Computed elastic constant C13 and Debye temperature of crystals of space group P-4m2

For 12 crystals of space group P-4m2, the elastic constant C13 and Debye temperature were calculated at the PET-OMat-S level in UPET. The results are tabulated below.

| crystal | C13 (GPa) | elastic Debye temperature (K) |
|---|---|---|
| MnFeNi3Pd3 | 128.9 | 380.8 |
| Li2FeTe2 | 16.0 | 187.4 |
| CaCdO2 | 75.3 | 273.4 |
| GaAgSe2 | 42.5 | 206.4 |
| Sc2Co3Ru3C2 | 117.0 | 536.3 |
| InBP2 | 65.8 | 419.0 |
| MnCoNi3Pd3 | 121.0 | 377.6 |
| NbFeN2 | 81.5 | 290.6 |
| Zn2TeSe | 37.5 | 233.7 |
| Hf8N5 | 119.6 | 367.3 |
| ZrSnS4 | 24.4 | 281.5 |
| Y3V3Tl2C2 | 42.1 | 331.8 |

The highest Debye temperature in the table belonged to Sc2Co3Ru3C2, at 536.3 K, and the lowest to Li2FeTe2, at 187.4 K. Crystals with a higher elastic constant C13 generally had a higher Debye temperature as well. CaCdO2 and Y3V3Tl2C2 went against this trend. CaCdO2 had the higher elastic constant C13 of the two (75.3 GPa against 42.1 GPa), yet its Debye temperature was lower: 273.4 K against 331.8 K.

These calculations did not establish whether every crystal listed could be made. Some of them existed only on paper.